Here we report the distance to the site's neighbours and change in volume per atom for 11 point defects in crystals that contain sulfur, all calculated with CHGNet 0.3.0+D3(BJ) using the chgnet package.

| crystal | crystal structure | defect | mean distance to neighbours (Å) | change in volume (%) |
|---|---|---|---|---|
| CdS | wurtzite | 25% Sb | 2.74 | −1.6 |
| ZrTi2S6 | P-3m1 | Bi-doped, cell of 36 atoms | 2.71 | 1.4 |
| CdZnS2 | P3m1 | 25% Sb | 2.67 | 0.9 |
| ZrHf2S6 | P-3m1 | Se-doped, cell of 36 atoms | 2.67 | 0.2 |
| SnS2 | CdI2 type | 5.56% P, −1.6% biaxial strain in the (0001) plane | 2.57 | 0.1 |
| SiS2 | CdI2 type | In-doped, cell of 27 atoms | 2.53 | 4.3 |
| ZrSnS4 | P-3m1 | 16.7% Nb | 2.50 | −1.4 |
| ZnS | wurtzite | W-doped, cell of 36 atoms | 2.40 | 0.6 |
| Al2SeS | P-6m2 | As-doped, cell of 32 atoms | 2.38 | 1.4 |
| Gd2SO2 | P-3m1 | 8.33% N | 2.28 | 0.9 |
| Cu2HgGeS4 | I-42m | Ni-doped, cell of 32 atoms | 2.20 | −0.6 |

In these data, the distance to the site's neighbours does not follow the change in volume per atom in any clear way. At 2.74 Å, the distance to the site's neighbours of CdS with 25% Sb is the largest in the table. Ni-doped Cu2HgGeS4 sits at the other end with 2.20 Å.